## Mean nearest-neighbour distance, density and Fermi velocity of crystals with the bcc structure

The table below lists 9 crystals with the bcc structure with their mean nearest-neighbour distance, density and Fermi velocity, all of them calculated with AM05 in SIESTA.

| crystal | mean nearest-neighbour distance (Å) | density (g/cm³) | mean Fermi velocity (×10⁵ m/s) |
|---|---|---|---|
| In | 3.25 | 7.24 | 15.2 |
| Mg | 3.08 | 1.80 | 11.6 |
| Li | 2.97 | 0.57 | 8.4 |
| Nb | 2.84 | 8.78 | 5.8 |
| Au | 2.81 | 19.05 | 14.3 |
| Ag | 2.81 | 10.53 | 13.9 |
| Ti | 2.79 | 4.76 | 3.1 |
| Pd | 2.66 | 12.13 | 4.8 |
| Cr | 2.44 | 7.75 | 5.5 |

Looking across the table, a larger mean nearest-neighbour distance tends to come with a higher Fermi velocity. Compare Li with Au. The mean nearest-neighbour distance is larger for Li (2.97 Å against 2.81 Å), but the Fermi velocity of Li is lower (8.4 ×10⁵ m/s against 14.3 ×10⁵ m/s). Another exception shows up when you put Ti next to Cr. The mean nearest-neighbour distance of Ti is larger, 2.79 Å to 2.44 Å, while its Fermi velocity is lower, 3.1 ×10⁵ m/s to 5.5 ×10⁵ m/s. The mean nearest-neighbour distance of Nb is 2.84 Å and that of Ag is 2.81 Å, about the same. Their Fermi velocities, though, come out quite different: 5.8 ×10⁵ m/s and 13.9 ×10⁵ m/s. If you run down the column, In has the largest mean nearest-neighbour distance at 3.25 Å, and Cr has the smallest at 2.44 Å.